Table of crystals that contain sulfur with volume per atom and Young's modulus

The table lists the volume per atom and Young's modulus of 13 crystals that contain sulfur. All values were calculated with PET-OMat-S in UPET. These calculations do not settle whether each crystal can be made. Several may exist only on paper.

| crystal | volume per atom (Å³) | Young's modulus (GPa) |
|---|---|---|
| Cd4Te3S (P-43m) | 33.6 | 35.20 |
| Hg5Te2S3 (I-4m2) | 30.7 | 38.61 |
| Zn2CdHg3Te3S3 (Cm) | 29.3 | 45.70 |
| Ag2HgSnSe2S2 (Cm) | 27.2 | 39.38 |
| Mg3HgSe2S2 (Pmm2) | 25.9 | 45.65 |
| Ca4NbSbS8 (C2/m) | 24.8 | 49.36 |
| ZnCd2HgS4 (Pm) | 24.8 | 54.16 |
| MgAg2HgAs2S6 (P1) | 23.1 | 35.82 |
| MnZnS2 (Cm) | 21.2 | 62.52 |
| SrCu2S2 (I4/mmm) | 18.0 | 72.78 |
| LiNiSeS (P3m1) | 15.6 | 79.10 |
| Co3Ge2SeS (R3m) | 14.5 | 136.03 |
| Ni3SO6 (R3) | 9.4 | 207.76 |

Compare the volume per atom with the Young's modulus. Where the volume per atom is larger, the Young's modulus tends to be lower. Not every pair follows the trend. For Zn2CdHg3Te3S3, the volume per atom is 29.3 Å³ and the Young's modulus is 45.70 GPa. For MgAg2HgAs2S6, they are 23.1 Å³ and 35.82 GPa. So Zn2CdHg3Te3S3 has the larger volume per atom but the higher Young's modulus. No crystal in the table has a volume per atom above that of Cd4Te3S, which is 33.6 Å³. No crystal has one below that of Ni3SO6, which is 9.4 Å³.